Each row is one of 10 crystals of space group I4/mmm. The columns give the elastic constant C11, longitudinal speed of sound and Poisson's ratio. These are calculated values (SevenNet-l3i5, SevenNet 0.13.0).

```json
[
  {"crystal": "K2Na2I2O", "C11 (GPa)": 28, "longitudinal speed of sound (km/s)": 3.0, "Poisson's ratio": 0.317},
  {"crystal": "Sn", "C11 (GPa)": 44, "longitudinal speed of sound (km/s)": 2.6, "Poisson's ratio": 0.469},
  {"crystal": "Ca5Se4O", "C11 (GPa)": 86, "longitudinal speed of sound (km/s)": 4.9, "Poisson's ratio": 0.251},
  {"crystal": "Ce2CuO4", "C11 (GPa)": 230, "longitudinal speed of sound (km/s)": 5.0, "Poisson's ratio": 0.349},
  {"crystal": "Co2Cu", "C11 (GPa)": 328, "longitudinal speed of sound (km/s)": 5.7, "Poisson's ratio": 0.342},
  {"crystal": "PtRhRu2", "C11 (GPa)": 355, "longitudinal speed of sound (km/s)": 5.3, "Poisson's ratio": 0.354},
  {"crystal": "Sc2GaN3", "C11 (GPa)": 359, "longitudinal speed of sound (km/s)": 8.4, "Poisson's ratio": 0.250},
  {"crystal": "TiTa2Mo2C5", "C11 (GPa)": 462, "longitudinal speed of sound (km/s)": 6.7, "Poisson's ratio": 0.316},
  {"crystal": "HfTi2C3", "C11 (GPa)": 462, "longitudinal speed of sound (km/s)": 7.8, "Poisson's ratio": 0.213},
  {"crystal": "TiTa2V2C5", "C11 (GPa)": 533, "longitudinal speed of sound (km/s)": 7.6, "Poisson's ratio": 0.273}
]
```

Compare the elastic constant C11 and longitudinal speed of sound columns. Mostly, where the elastic constant C11 is higher, the longitudinal speed of sound is higher too. Not all crystals follow it. TiTa2V2C5 has a higher elastic constant C11 than Sc2GaN3, 533 GPa versus 359 GPa. Its longitudinal speed of sound, however, is lower: 7.6 km/s versus 8.4 km/s.